The data cover 13 crystals with the wurtzite structure. Their transverse speed of sound, c-axis lattice thermal conductivity at 300 K and lattice parameter a were computed in UPET 0.3.1 at the PET-OMat-S level.

| crystal | transverse speed of sound (km/s) | c-axis lattice thermal conductivity at 300 K (W/(m K)) | a (Å) |
|---|---|---|---|
| CdSe | 1.7 | 9.4 | 4.3920 |
| InSb | 1.9 | 10.6 | 4.6883 |
| MgTe | 1.8 | 13.0 | 4.6147 |
| ZnTe | 2.0 | 13.0 | 4.3645 |
| InAs | 2.2 | 21.2 | 4.3723 |
| GaAs | 2.7 | 27.7 | 4.0568 |
| ZnS | 3.0 | 32.5 | 3.8491 |
| MgS | 3.0 | 35.3 | 4.0574 |
| ZnO | 2.8 | 54.3 | 3.2885 |
| AlP | 4.5 | 76.4 | 3.8905 |
| InN | 2.9 | 118.4 | 3.5812 |
| AlN | 6.2 | 253.2 | 3.1303 |
| BP | 7.3 | 317.7 | 3.2015 |

The largest value of the c-axis lattice thermal conductivity at 300 K is 317.7 W/(m K), for BP. The smallest is 9.4 W/(m K), for CdSe. In most cases, the crystal with the higher transverse speed of sound also has the higher c-axis lattice thermal conductivity at 300 K. Some pairs break this pattern. ZnS and ZnO form an exception. The transverse speed of sound of ZnS is 3.0 km/s, against 2.8 km/s for ZnO. The c-axis lattice thermal conductivity at 300 K of ZnS is 32.5 W/(m K), which is lower than the 54.3 W/(m K) of ZnO.